Films with (100) faces compared by work function and density of states near the Fermi level

Given: the work function and density of states near the Fermi level of 12 films with (100) faces, as calculated with rVV10 in VASP 6.6.1. Structures: relaxed with PBEsol before the calculations reported here.

| crystal | crystal structure | film | work function (eV) | DOS within 0.2 eV of the Fermi level (states/eV per atom) |
|---|---|---|---|---|
| Cu3Se2(100) | P-42_1m | 12.5 Å | 5.6 | 0.679 |
| Ir2Ru5B14(100) | – | 10 Å, Ir at the surface | 5.4 | 0.270 |
| RuB2(100) | – | 10 Å, Ru at the surface | 5.2 | 0.284 |
| CuSe2(100) | Pnnm | 15.0 Å | 5.1 | 0.449 |
| CoSbS(100) | Pmn2_1 | 9.0 Å | 5.0 | 0.675 |
| TaVP2(100) | Imm2 | 9.6 Å | 4.9 | 0.680 |
| TaSiAs(100) | P4/nmm | 5.2 Å | 4.8 | 0.809 |
| CoB(100) | Pnma | 5.1 Å | 4.6 | 0.804 |
| ThCo2Si2(100) | I4/mmm | 4.0 Å | 4.3 | 0.576 |
| Hf3Ge2(100) | P4/mbm | 7.1 Å | 4.1 | 1.088 |
| Ti2SeS(100) | Imm2 | 4.9 Å | 4.1 | 0.890 |
| Sc3Pb(100) | I4/mmm | 6.5 Å | 3.6 | 1.794 |

Of these, Sc3Pb(100) has the highest density of states near the Fermi level (1.794 states/eV per atom) and Ir2Ru5B14(100) the lowest density of states near the Fermi level (0.270 states/eV per atom). Where the density of states near the Fermi level is higher, the work function tends to be smaller. Cu3Se2(100) and CuSe2(100) go against it. Although the density of states near the Fermi level of Cu3Se2(100) (0.679 states/eV per atom) is higher than that of CuSe2(100) (0.449 states/eV per atom), its work function (5.6 eV) is larger than the 5.1 eV of CuSe2(100). Another exception follows from TaVP2(100) and ThCo2Si2(100). Although TaVP2(100) has a higher density of states near the Fermi level (0.680 states/eV per atom, against 0.576 states/eV per atom for ThCo2Si2(100)), its work function is larger: 4.9 eV against 4.3 eV. The 3 crystals that contain boron have a mean density of states near the Fermi level of 0.453 states/eV per atom, the others one of 0.849 states/eV per atom.